Reading a table of point defects in crystals that contain silicon: maximum atomic spin moment and gap between filled and empty levels

Here 7 point defects in crystals that contain silicon are set out with their maximum atomic spin moment and gap between filled and empty levels. None of these figures is measured: each was computed with PBE in Quantum ESPRESSO 7.5. Before these calculations were made, each structure was relaxed using r2SCAN.

```
crystal,crystal structure,defect,max. spin moment of an atom (μB),gap between filled and empty levels (eV)
Si2N2O,Cmc2_1,"B-doped, cell of 30 atoms",0.19,0.070
Si3N4,I-43d,"Bi-doped, cell of 28 atoms",0.13,0.000
Si2GeN4,Pm,"Sb-doped, cell of 28 atoms",0.19,0.294
Mg2SiGeO6,R3,"In-doped, cell of 40 atoms",0.08,0.000
SiO2,P4_2/mnm,"N-doped, cell of 24 atoms",0.56,0.858
Si5GeN8,Pm,12.5% C,0.38,0.260
Si3Ge3N8,P-6,"N-on-Ge antisite, cell of 28 atoms",0.28,0.328
```

Crystals with a larger maximum atomic spin moment tend, on the whole, to have a larger gap between filled and empty levels as well. Compare Si5GeN8 with 12.5% C with Sb-doped Si2GeN4. The maximum atomic spin moment of Si5GeN8 with 12.5% C is larger (0.38 μB against 0.19 μB), while its gap between filled and empty levels is smaller (0.260 eV against 0.294 eV). The maximum atomic spin moment is largest for N-doped SiO2 (0.56 μB) and smallest for In-doped Mg2SiGeO6 (0.08 μB).